Crystals of space group P4/mmm and their calculated shear modulus, elastic constant C13 and density

Calculations with PBEsol in CP2K give the shear modulus, elastic constant C13 and density for the 8 crystals of space group P4/mmm in the table below. The mean atomic mass is not a result of the calculations. It follows directly from the formula of each crystal.

| crystal | shear modulus (GPa) | mean atomic mass (u) | C13 (GPa) | density (g/cm³) |
|---|---|---|---|---|
| InBiN2 | 74 | 88.0 | 84.33 | 9.596 |
| Sn2SN | 30 | 70.9 | 41.75 | 5.932 |
| NbRu | 62 | 97.0 | 206.14 | 10.295 |
| LiSb | 11 | 64.4 | 21.38 | 4.941 |
| GeSnTeSe | 33 | 99.5 | 4.86 | 5.973 |
| NiIrSi4 | 55 | 60.5 | 157.00 | 7.070 |
| YInN2 | 105 | 57.9 | 98.58 | 7.002 |
| HfAl | 65 | 102.7 | 84.18 | 9.218 |

Of all the crystals in the table, YInN2 has the highest shear modulus, 105 GPa, and LiSb the lowest, 11 GPa. There is a tendency for the density and the shear modulus to rise together: crystals with a higher density usually have a higher shear modulus.

NbRu and YInN2 go against this. Although NbRu has the higher density of the two (10.295 g/cm³ and 7.002 g/cm³), its shear modulus of 62 GPa is lower than the 105 GPa of YInN2. A similar density does not guarantee a similar shear modulus. NiIrSi4 has 7.070 g/cm³ and YInN2 has 7.002 g/cm³, but their shear moduli are 55 GPa and 105 GPa.